The table lists elastic constant C11, density and bulk modulus for 12 crystals that contain chromium, calculated with PET-OMat-S in UPET.

```
crystal	structure	C11 (GPa)	density (g/cm³)	bulk modulus (GPa)
Cr7W6	R-3m	351.87	13.60	246
HfNbCrN3	P3m1	408.90	9.62	229
CrWP2	P3m1	287.35	9.12	198
Cr3Ga2Mo3	R32	341.56	8.81	216
TaCr5N6	P-6m2	581.01	8.44	349
CrNiGe	P6_3/mmc	306.85	7.94	114
Cr4GaIn	P4/nmm	221.66	7.92	117
Cr4GaSiC2	P-6m2	304.83	6.29	183
CrCdTe2	R3m	53.22	5.25	38
Cr2AlGaO6	R3	368.31	5.00	205
CrCdSe2	R3m	64.77	4.95	48
CaCr4CoO8	F-43m	205.76	4.44	156
```

A higher bulk modulus mostly goes with a higher elastic constant C11. Not every pair follows the rule. The bulk modulus of CrWP2 is higher than that of CrNiGe, 198 GPa against 114 GPa, yet its elastic constant C11, 287.35 GPa, is lower than that of CrNiGe, 306.85 GPa.